# Calculated values for crystals of space group Cm: density and mean nearest-neighbour distance

For 13 crystals of space group Cm, the density and mean nearest-neighbour distance were computed with CP2K using PBE+D3(BJ). The values are collected in the table below. Only the mean atomic mass is independent of the calculations. It is obtained from the formula of each crystal.

<table>
<tr><th>crystal</th><th>mean atomic mass (u)</th><th>density (g/cm³)</th><th>mean nearest-neighbour distance (Å)</th></tr>
<tr><td>BiSb3Te4Se2</td><td>124.26</td><td>6.68</td><td>2.979</td></tr>
<tr><td>In6TeSe3S2</td><td>93.13</td><td>5.23</td><td>2.634</td></tr>
<tr><td>In2AsP</td><td>83.88</td><td>5.12</td><td>2.583</td></tr>
<tr><td>AlGa3In2Sb3As3</td><td>87.99</td><td>5.26</td><td>2.554</td></tr>
<tr><td>AlGaIn2P4</td><td>56.28</td><td>4.07</td><td>2.411</td></tr>
<tr><td>Al4As3P</td><td>45.46</td><td>3.42</td><td>2.408</td></tr>
<tr><td>Ga3BSbAs3</td><td>70.81</td><td>5.36</td><td>2.313</td></tr>
<tr><td>MgZn3CdO5</td><td>41.28</td><td>5.28</td><td>2.010</td></tr>
<tr><td>Al3BN4</td><td>18.47</td><td>3.31</td><td>1.731</td></tr>
<tr><td>AlB3N4</td><td>14.43</td><td>3.42</td><td>1.599</td></tr>
<tr><td>InB5PN5</td><td>22.49</td><td>2.97</td><td>1.551</td></tr>
<tr><td>GaB5PN5</td><td>18.73</td><td>2.59</td><td>1.525</td></tr>
<tr><td>AlB5PN5</td><td>15.17</td><td>2.11</td><td>1.521</td></tr>
</table>

At the upper end of the density values stands BiSb3Te4Se2 with 6.68 g/cm³. The lower end is held by AlB5PN5, with 2.11 g/cm³. Broadly speaking, density and mean nearest-neighbour distance move together: the crystals whose density is higher mostly show a larger mean nearest-neighbour distance. Counter to this trend, the density of Ga3BSbAs3 (5.36 g/cm³) is higher than that of In2AsP (5.12 g/cm³), and yet the mean nearest-neighbour distance of Ga3BSbAs3 (2.313 Å) is smaller than that of In2AsP (2.583 Å). A further exception is provided by MgZn3CdO5 and AlGaIn2P4. Although MgZn3CdO5 has the higher density (5.28 g/cm³ against 4.07 g/cm³), its mean nearest-neighbour distance is smaller than that of AlGaIn2P4 (2.010 Å against 2.411 Å). The crystals In6TeSe3S2 and MgZn3CdO5 have nearly the same density (5.23 g/cm³ and 5.28 g/cm³), yet they differ clearly in mean nearest-neighbour distance, with 2.634 Å and 2.010 Å. Along AlB5PN5 2.11 g/cm³, GaB5PN5 2.59 g/cm³, InB5PN5 2.97 g/cm³, where only one element changes as one goes down its group, the density grows from each member to the next. A mean density of 2.88 g/cm³ holds for the 5 crystals that contain nitrogen, and one of 5.05 g/cm³ for all other entries.